The table lists the mean nearest-neighbour distance and density of 11 crystals of three elements, calculated with PBE+D3(BJ) in the unnamed code. No calculation enters the mean atomic mass, which follows from the formula.

```json
[
  {"crystal": "As4Te3S3", "structure": "R3m", "mean nearest-neighbour distance (Å)": 2.6900, "density (g/cm³)": 5.6, "mean atomic mass (u)": 78},
  {"crystal": "BeIBr", "structure": "Ima2", "mean nearest-neighbour distance (Å)": 2.2645, "density (g/cm³)": 3.9, "mean atomic mass (u)": 72},
  {"crystal": "WTeS", "structure": "Pm", "mean nearest-neighbour distance (Å)": 2.5088, "density (g/cm³)": 9.1, "mean atomic mass (u)": 114},
  {"crystal": "Bi4Te3O3", "structure": "C2", "mean nearest-neighbour distance (Å)": 2.4355, "density (g/cm³)": 8.1, "mean atomic mass (u)": 127},
  {"crystal": "CaCdI4", "structure": "P2/m", "mean nearest-neighbour distance (Å)": 3.0367, "density (g/cm³)": 4.9, "mean atomic mass (u)": 110},
  {"crystal": "W3MoSe8", "structure": "Pmm2", "mean nearest-neighbour distance (Å)": 2.5315, "density (g/cm³)": 8.9, "mean atomic mass (u)": 107},
  {"crystal": "AlB5P6", "structure": "Amm2", "mean nearest-neighbour distance (Å)": 1.8826, "density (g/cm³)": 2.3, "mean atomic mass (u)": 22},
  {"crystal": "W2SeS3", "structure": "Cm", "mean nearest-neighbour distance (Å)": 2.4271, "density (g/cm³)": 8.3, "mean atomic mass (u)": 90},
  {"crystal": "VWS4", "structure": "C2/m", "mean nearest-neighbour distance (Å)": 2.3552, "density (g/cm³)": 5.9, "mean atomic mass (u)": 61},
  {"crystal": "LiNb2O5", "structure": "Pmmn", "mean nearest-neighbour distance (Å)": 1.9129, "density (g/cm³)": 4.6, "mean atomic mass (u)": 34},
  {"crystal": "Zr2HfSe6", "structure": "R-3", "mean nearest-neighbour distance (Å)": 2.6720, "density (g/cm³)": 6.3, "mean atomic mass (u)": 93}
]
```

The largest mean nearest-neighbour distance belongs to CaCdI4, the smallest to AlB5P6. As a rule, a higher mean atomic mass goes with a larger mean nearest-neighbour distance in this table. Bi4Te3O3 runs against this: its mean atomic mass is higher than that of As4Te3S3 (127 u against 78 u), but its mean nearest-neighbour distance is smaller (2.4355 Å against 2.6900 Å).